The table lists the electron affinity and minimum direct gap of 14 films that contain indium, all calculated with r2SCAN+rVV10 in VASP. Before these calculations, the structures had been relaxed with PBEsol.

| crystal | crystal structure | film | electron affinity (eV) | minimum direct gap (eV) |
|---|---|---|---|---|
| AlGaInAs3(11-20) | P3m1 | 6.2 Å | 4.8 | 0.820 |
| Sc4InN5(001) | I4/m | 4.5 Å | 2.2 | 1.875 |
| CsInSe3(100) | P2_1/c | 8.0 Å | 2.7 | 2.198 |
| In2TeS(100) | Pmn2_1 | 6.3 Å | 4.8 | 0.413 |
| In2SbAs(110) | – | 9 Å, Sb at the surface | 3.8 | 0.934 |
| InP(110) | zinc blende | 16.6 Å | 4.0 | 1.396 |
| In2IBr(010) | Amm2 | 9.3 Å | 3.5 | 1.570 |
| GaInSe2(100) | Pmn2_1 | 4.0 Å | 4.4 | 1.407 |
| InSb(110) | zinc blende | 9.2 Å | 3.8 | 1.140 |
| Al3InBi3As(010) | Cm | 11.1 Å | 4.1 | 0.882 |
| AlIn2Sb2As(11-20) | P3m1 | 8.9 Å | 3.9 | 1.211 |
| AlGaInP3(010) | Imm2 | 5.9 Å | 5.0 | 0.998 |
| InTe(110) | C2/m | 8.3 Å | 4.8 | 1.072 |
| In2SbP(11-20) | P3m1 | 6.6 Å | 4.4 | 1.254 |

CsInSe3(100) has the largest minimum direct gap in the table, 2.198 eV, while In2TeS(100) has the smallest, 0.413 eV. On the whole, the crystals with a larger electron affinity are the ones with a smaller minimum direct gap. Compare GaInSe2(100) and In2SbAs(110). The electron affinity of GaInSe2(100) is larger (4.4 eV against 3.8 eV), but its minimum direct gap is larger (1.407 eV against 0.934 eV). InTe(110) and Al3InBi3As(010) break the trend too: InTe(110) has the larger electron affinity, 4.8 eV against 4.1 eV, yet its minimum direct gap is larger, 1.072 eV against 0.882 eV.